**Point defects in crystals that contain silver compared by maximum gap near the Fermi level and defect formation energy**

We take 9 point defects in crystals that contain silver and compare their maximum gap near the Fermi level and defect formation energy, calculated with r2SCAN using VASP 6.6.1.

| crystal | crystal structure | defect | max. gap near the Fermi level (eV) | defect formation energy (eV) |
|---|---|---|---|---|
| Cs2AgBiF6 | Fm-3m | H interstitial, cell of 31 atoms | 1.705 | 2.15 |
| AlGaAg2Te4 | I-4 | Al interstitial, cell of 33 atoms | 0.230 | 2.09 |
| AlGaAg2S4 | I-4 | Al-on-Ga antisite, cell of 32 atoms | 2.123 | -1.15 |
| AgHgAsS3 | Cc | Hg vacancy, cell of 35 atoms | 1.606 | 2.10 |
| In5AgSe4S4 | P-42m | Cu interstitial, cell of 29 atoms | 0.344 | 0.57 |
| InAgSe2 | I-42d | Ag-on-In antisite, cell of 32 atoms | 0.357 | 2.50 |
| Ag5PS4Cl2 | Amm2 | Ag interstitial, cell of 37 atoms | 1.458 | 1.84 |
| BaAg2O2 | I4_1/amd | Ba vacancy, cell of 29 atoms | 2.083 | 6.84 |
| BaLiAgGeSe4 | I-4 | Se-on-Ge antisite, cell of 32 atoms | 1.213 | 2.68 |

Knowing the maximum gap near the Fermi level here tells you little about the defect formation energy. The Al-on-Ga antisite in AlGaAg2S4 and the Ba vacancy in BaAg2O2 match in maximum gap near the Fermi level, 2.123 eV to 2.083 eV, yet differ clearly in defect formation energy, -1.15 eV to 6.84 eV. The largest maximum gap near the Fermi level belongs to the Al-on-Ga antisite in AlGaAg2S4, at 2.123 eV, and the smallest maximum gap near the Fermi level to the Al interstitial in AlGaAg2Te4, at 0.230 eV. The mean maximum gap near the Fermi level is 0.638 eV for the 3 crystals that contain selenium and 1.534 eV for all the others.

Each defect is neutral, and the energies count atoms as exchanged with the pure elements.